Listed are 9 crystals that contain selenium together with their volume per atom and formation energy. The values were calculated in UPET 0.3.1 with PET-OMAD-S+D3(BJ). The column giving the mean atomic mass follows from the formula and therefore carries no computational uncertainty.

```
crystal              volume per atom (Å³)  mean atomic mass (u)  formation energy (eV/atom)
ZnHgSe2 (P3m1)                     24.645                 106.0                      -0.337
SiGe3Se4S4 (P1)                    22.606                  57.5                      -0.383
Cd3Te2Se (P3m1)                    31.002                 111.9                      -0.326
W4Se3S5 (Pm)                       17.367                  94.4                      -0.853
WSeS (P6_3mc)                      17.605                  98.3                      -0.797
ScSbTe2Se (P2_1/m)                 26.990                 100.2                      -0.776
Al2Ga2Te2SeS (P3m1)                25.120                  70.0                      -0.378
MoSeS (Cm)                         17.495                  69.0                      -0.893
MoSeS (R3m)                        17.292                  69.0                      -0.895
```

For most pairs of crystals in the table, the one with the larger volume per atom also has the higher formation energy. The tendency does not hold for ScSbTe2Se and ZnHgSe2. With a volume per atom of 26.990 Å³, ScSbTe2Se exceeds ZnHgSe2 (24.645 Å³) in this respect, but its formation energy of -0.776 eV/atom is lower than that of ZnHgSe2, which is -0.337 eV/atom. With 31.002 Å³, Cd3Te2Se shows the largest volume per atom of the set, while MoSeS (R3m), with 17.292 Å³, shows the smallest.